Using PBEsol in GPAW, we calculated the surface energy, mean nearest-neighbour distance and density of states near the Fermi level of 16 films that contain sulfur, which the table below summarizes.

| crystal | crystal structure | film | surface energy (J/m²) | mean nearest-neighbour distance (Å) | DOS within 0.2 eV of the Fermi level (states/eV per atom) |
|---|---|---|---|---|---|
| CuS2(001) | Pa-3 | 5.7 Å | 0.327 | 2.1566 | 0.83 |
| NiS2(001) | Pa-3 | 11.0 Å | 0.328 | 2.1622 | 0.69 |
| CdCuS2(11-20) | P3m1 | 3.8 Å | 0.375 | 2.2232 | 0.56 |
| V4GaS8(001) | F-43m | 9.6 Å | 0.380 | 2.2738 | 0.54 |
| Ti2FeS4(001) | C2/m | 15.2 Å | 1.707 | 2.2795 | 0.50 |
| V2SeS(100) | Pmmn | 6.4 Å | 1.123 | 2.2883 | 1.14 |
| TiMo2S4(010) | C2/m | 4.7 Å | 1.143 | 2.3308 | 0.44 |
| AuS(10-10) | wurtzite | 6.6 Å | 0.239 | 2.3535 | 0.85 |
| NbS2(001) | rutile | 9.9 Å | 0.940 | 2.3613 | 0.42 |
| YTi2S4I(101) | P4/mmm | 4.1 Å | 0.344 | 2.3958 | 0.82 |
| TiS(11-20) | WC type | 9.7 Å | 1.995 | 2.4171 | 0.90 |
| Ti2SeS(100) | Imm2 | 4.9 Å | 1.481 | 2.4527 | 0.88 |
| ScS(110) | rock salt | 9.1 Å | 1.176 | 2.5095 | 0.69 |
| Nb5Se2S2(001) | C2/m | 13.8 Å | 0.900 | 2.5282 | 0.61 |
| YS(001) | rock salt | 10.9 Å | 0.746 | 2.6921 | 0.49 |
| LaS(001) | rock salt | 5.8 Å | 0.658 | 2.8764 | 0.44 |

The highest density of states near the Fermi level in the set belongs to V2SeS(100), at 1.14 states/eV per atom, while NbS2(001) has the lowest density of states near the Fermi level, at 0.42 states/eV per atom. Across these crystals, the density of states near the Fermi level does not follow the mean nearest-neighbour distance in any clear way. Although their mean nearest-neighbour distance is almost equal, at 2.2738 Å for V4GaS8(001) and 2.2883 Å for V2SeS(100), the two differ clearly in density of states near the Fermi level: 0.54 states/eV per atom against 1.14 states/eV per atom. Separating the 3 crystals that contain selenium from the rest gives a mean density of states near the Fermi level of 0.88 states/eV per atom for this group and 0.63 states/eV per atom for the remainder.